For 6 crystals that contain nitrogen, we calculated the effective hole mass and band gap with AM05 in Quantum ESPRESSO, and the results are listed in the table. Before these calculations, the structures had been relaxed with PBEsol, which is not the method used for the values here. Do not confuse the mean atomic mass with the calculated values. It is taken from the formula.

```
crystal            hole mass (mₑ)  band gap (eV)  mean atomic mass (u)
YAl2GaN4 (P-42m)             1.63            1.8                 33.58
Sc2InN3 (P3m1)               0.66            1.7                 41.13
LiH2N (I-4)                  3.96            3.4                  5.74
ScAl2GaN4 (P-42m)            2.85            2.9                 28.08
Al2GaInN4 (P-42m)            0.48            1.9                 36.82
Ga2InN3 (P3m1)               0.22            0.5                 49.38
```

The largest effective hole mass in the table belongs to LiH2N, at 3.96 mₑ, and the smallest to Ga2InN3, at 0.22 mₑ. Compare mean atomic mass and effective hole mass and you find that the higher the mean atomic mass, the smaller the effective hole mass, in most but not all cases. A counterexample is Sc2InN3, which has a higher mean atomic mass than Al2GaInN4 (41.13 u against 36.82 u) and still an effective hole mass that is larger (0.66 mₑ against 0.48 mₑ). The 3 crystals that contain indium have a mean effective hole mass of 0.45 mₑ. For the others the mean is 2.81 mₑ.